### Calculated volume per atom and shear modulus for crystals that contain cadmium

This table holds volume per atom and shear modulus for 17 crystals that contain cadmium. The values come from PBE calculations run in VASP 6.6.1.

| crystal | structure | volume per atom (Å³) | shear modulus (GPa) |
|---|---|---|---|
| Li4ZnCd3P4 | P-43m | 18.3 | 39.04 |
| Li4Zn3CdAs4 | P-43m | 18.6 | 36.69 |
| Li4ZnCd3As4 | P-43m | 20.3 | 29.04 |
| Cd2TeSe | P4/mmm | 26.3 | 22.97 |
| Mg2ZnCdS4 | I-42m | 23.0 | 21.60 |
| Zn2Cd2HgS5 | R3m | 23.8 | 20.59 |
| ZnCdHg2S4 | Cm | 24.9 | 19.12 |
| Cd2HgS3 | P3m1 | 26.4 | 16.83 |
| Cd3HgSeS3 | P3m1 | 27.2 | 15.96 |
| Cd4TeSeS2 | Pm | 29.4 | 15.41 |
| Cd6TeSe2S3 | P31m | 28.9 | 15.16 |
| Cd5Te2SeS2 | I-4m2 | 30.6 | 14.96 |
| HgCdSe2 | R3m | 30.3 | 14.33 |
| Cd4Te2SeS | Pm | 32.0 | 13.79 |
| Cd2TeSe | P3m1 | 33.0 | 13.54 |
| BaSrCd2 | Heusler | 36.3 | 13.41 |
| CsCdIBr2 | P4/mmm | 38.4 | 10.29 |

No crystal here exceeds the shear modulus of Li4ZnCd3P4, which is 39.04 GPa, and none falls below that of CsCdIBr2, which is 10.29 GPa. The volume per atom and the shear modulus tend to move in opposite directions: a larger volume per atom usually comes with a lower shear modulus. Compare Cd2TeSe (P4/mmm) with Zn2Cd2HgS5. With 26.3 Å³, Cd2TeSe (P4/mmm) has a larger volume per atom than Zn2Cd2HgS5 (23.8 Å³), and still its shear modulus of 22.97 GPa is higher than that of Zn2Cd2HgS5, which is 20.59 GPa. For the 3 crystals that contain lithium, the mean shear modulus is 34.92 GPa. For all other crystals it is 16.28 GPa.